**Calculated maximum shift of a host atom and density of states near the Fermi level of point defects in crystals that contain germanium**

This report covers 7 point defects in crystals that contain germanium. Their maximum shift of a host atom and density of states near the Fermi level were obtained from LDA calculations carried out in GPAW 26.7.0 and are given in the following table.

```
crystal   crystal structure                                              defect  max. shift of a host atom (Å)  DOS within 0.4 eV of the Fermi level (states/eV per atom)
Si3Ge2C                P3m1  Ge-on-Si antisite (next to 4 Ge), cell of 24 atoms                            0.0                                                       0.14
WMoSi3Ge               P4mm                 Si-on-Ge antisite, cell of 24 atoms                            0.0                                                       0.15
Ge8Sn3C                  Pm                    H interstitial, cell of 25 atoms                            1.4                                                       0.18
Si4GeC                 Imm2          Si vacancy (site 4 of 4), cell of 29 atoms                            0.6                                                       0.18
Ge3C                   P3m1                         C vacancy, cell of 35 atoms                            1.5                                                       0.19
Si2GeC                  R3m                   Li interstitial, cell of 33 atoms                            0.1                                                       0.24
GaSiGe2                  P1                   Ge interstitial, cell of 33 atoms                            1.8                                                       0.37
```

The table shows a tendency for density of states near the Fermi level and maximum shift of a host atom to increase together, though not without exceptions. This does not hold for the Li interstitial in Si2GeC and the H interstitial in Ge8Sn3C. The density of states near the Fermi level is 0.24 states/eV per atom for the Li interstitial in Si2GeC and 0.18 states/eV per atom for the H interstitial in Ge8Sn3C, while the maximum shift of a host atom is 0.1 Å and 1.4 Å, so the maximum shift of a host atom of the Li interstitial in Si2GeC is smaller.